### Point defects in crystals that contain tin: outward shift of the neighbours, defect formation energy and maximum gap near the Fermi level

In the following table I have gathered the outward shift of the neighbours, defect formation energy and maximum gap near the Fermi level of 9 point defects in crystals that contain tin, which were obtained from PBE calculations carried out in CP2K.

| crystal | crystal structure | defect | mean outward shift of neighbours (Å) | defect formation energy (eV) | max. gap near the Fermi level (eV) |
|---|---|---|---|---|---|
| SnSiO4 | C222_1 | Si-on-Sn antisite, cell of 24 atoms | −0.332 | −4.473 | 3.16 |
| Hf2SiSnO8 | I-4m2 | Sn-on-Hf antisite (8-fold site), cell of 24 atoms | 0.032 | 7.337 | 2.31 |
| HfSnO4 | Cmmm | Sn-on-Hf antisite, cell of 24 atoms | 0.023 | 6.600 | 1.75 |
| PtSnSeS3 | Ima2 | S-on-Pt antisite, cell of 24 atoms | 0.080 | 2.847 | 0.59 |
| GeSnO4 | Pnc2 | Ge-on-Sn antisite, cell of 24 atoms | −0.106 | −0.005 | 0.45 |
| SnSeS | Imma | S-on-Se antisite, cell of 24 atoms | −0.012 | −0.009 | 0.44 |
| Sn4PbTe5 | I4/mmm | Sn vacancy (site 2 of 2), cell of 29 atoms | −0.018 | 1.478 | 0.35 |
| Si7Ge8Sn | Pm | Si-on-Ge antisite (site 7 of 8), cell of 32 atoms | −0.039 | 0.002 | 0.29 |
| Si3Ge4Sn | Pmm2 | Sn-on-Ge antisite (next to 4 Si), cell of 32 atoms | 0.133 | 0.338 | 0.23 |

In most cases, the crystals with a higher defect formation energy are also the ones whose outward shift of the neighbours is larger, so the two properties tend to rise together. One exception can be seen when comparing the Sn-on-Hf antisite in HfSnO4 with the Sn-on-Ge antisite in Si3Ge4Sn. Although the Sn-on-Hf antisite in HfSnO4 has the higher defect formation energy (6.600 eV against 0.338 eV), its outward shift of the neighbours of 0.023 Å is smaller than that of the Sn-on-Ge antisite in Si3Ge4Sn, which is 0.133 Å. The two ends of the range of defect formation energy are the Sn-on-Hf antisite in Hf2SiSnO8, with the highest defect formation energy of 7.337 eV, and the Si-on-Sn antisite in SnSiO4, with the lowest defect formation energy of −4.473 eV. Here the defects are neutral, with energies calculated for the exchange of atoms with the pure elements.